Calculated band gaps of crystals that contain scandium

Using SIESTA at the vdW-DF-cx level, I obtained the band gaps for 9 crystals that contain scandium, as tabulated below. For the crystal structures, I relied on a prior relaxation performed with r2SCAN. The mean atomic mass is taken from the formula of each crystal and does not come from the computations.

| crystal | mean atomic mass (u) | band gap (eV) |
|---|---|---|
| Sc2GeTe2S2 (I-4m2) | 68.8 | 0.0 |
| ScAu2BiO4 (P-3m1) | 89.0 | 1.1 |
| Sc2PbB2S7 (R32) | 45.3 | 2.1 |
| ScAl3N4 (P3m1) | 22.7 | 3.0 |
| YSc2AlO6 (P-6m2) | 30.2 | 3.4 |
| Sc3Al2InN6 (Cm) | 32.3 | 1.2 |
| Sc2Si2O7 (P2_1/m) | 23.5 | 4.6 |
| Sc2PbB2Se7 (R32) | 72.6 | 1.9 |
| ScNi5 (P6/mmm) | 56.4 | 0.0 |

The mean band gap is 3.0 eV for the 3 crystals that contain oxygen and 1.4 eV for those that do not. Across the table, the mean atomic mass and the band gap broadly move in opposite directions. Compare Sc2PbB2Se7 and ScNi5. The mean atomic mass of Sc2PbB2Se7 is higher (72.6 u against 56.4 u), but its band gap is larger (1.9 eV against 0.0 eV), contrary to the tendency.

The calculations say nothing about whether each of these crystals can be produced, and some have so far only been described on paper.